**Results: Young's modulus and Poisson's ratio of crystals that contain molybdenum**

Listed below are 14 crystals that contain molybdenum and their Young's modulus and Poisson's ratio, each computed in LAMMPS 22 Jul 2025 with EAM.

```
crystal    structure  Young's modulus (GPa)  Poisson's ratio
AlMo2       fluorite                  86.91           0.4028
Ti3Cu7Mo3        R3m                 150.39           0.3228
FePt2Mo         Pmmm                 161.74           0.3764
Ta5CoMo4      P4/mmm                 208.61           0.3302
TiTaMo2         P4mm                 223.60           0.3126
TiTaMo2         Pmmm                 224.16           0.3152
CoMo3         P4/mmm                 253.92           0.2888
AgMo7          Im-3m                 278.33           0.2856
TiMo3          Pm-3n                 284.72           0.2911
TiMo8         I4/mmm                 293.43           0.2955
TaW2Mo          C2/m                 318.69           0.2996
TaW14Mo        I-42m                 335.52           0.2884
W3Mo4            R3m                 356.78           0.2977
W3Mo           Fm-3m                 378.37           0.2839
```

In general, the Poisson's ratio is lower where the Young's modulus is higher. This does not hold for W3Mo4 compared with AgMo7. With a higher Young's modulus, 356.78 GPa versus 278.33 GPa, W3Mo4 nonetheless has a higher Poisson's ratio, 0.2977 versus 0.2856. The Young's moduli range from 86.91 GPa for AlMo2 to 378.37 GPa for W3Mo. For the subset of 4 crystals that contain tungsten, the average Young's modulus amounts to 347.34 GPa, whereas the other crystals average 216.58 GPa.